# Computed Poisson's ratio, Debye temperature and entropy at 298 K for crystals that contain sulfur

Values for Poisson's ratio, Debye temperature and entropy at 298 K of 11 crystals that contain sulfur come from PET-OMAD-S calculations run in UPET 0.3.1.

```
crystal  structure  Poisson's ratio  elastic Debye temperature (K)  entropy at 298 K (J/(K·mol of atoms))
AlAgS2       I-42d             0.38                         264.15                                  31.61
Cd4SeS3      P-43m             0.38                         199.43                                  38.28
WTeS         F-43m             0.34                         198.36                                  33.09
MgZnSeS       P3m1             0.33                         284.99                                  32.07
LaY3S4       Pm-3m             0.33                         314.44                                  31.05
HfSO         P2_13             0.32                         353.90                                  23.44
Zn2SeS        P3m1             0.30                         308.36                                  32.97
YScS2       P4/mmm             0.30                         407.51                                  27.80
Y2PS        P4/mmm             0.26                         400.01                                  28.22
Ca4Se3S      Pm-3m             0.23                         349.03                                  33.69
Be4Se3S      P-43m             0.22                         484.55                                  20.26
```

Cd4SeS3 tops the table in entropy at 298 K with 38.28 J/(K·mol of atoms), while Be4Se3S sits at the bottom with 20.26 J/(K·mol of atoms). Crystals with a higher entropy at 298 K mostly have a lower Debye temperature. An exception: Ca4Se3S has a higher entropy at 298 K than AlAgS2 (33.69 J/(K·mol of atoms), 31.61 J/(K·mol of atoms)), and still its Debye temperature is higher (349.03 K, 264.15 K). With almost equal entropy at 298 K (33.09 J/(K·mol of atoms) and 33.69 J/(K·mol of atoms)), WTeS and Ca4Se3S still differ clearly in Debye temperature (198.36 K and 349.03 K).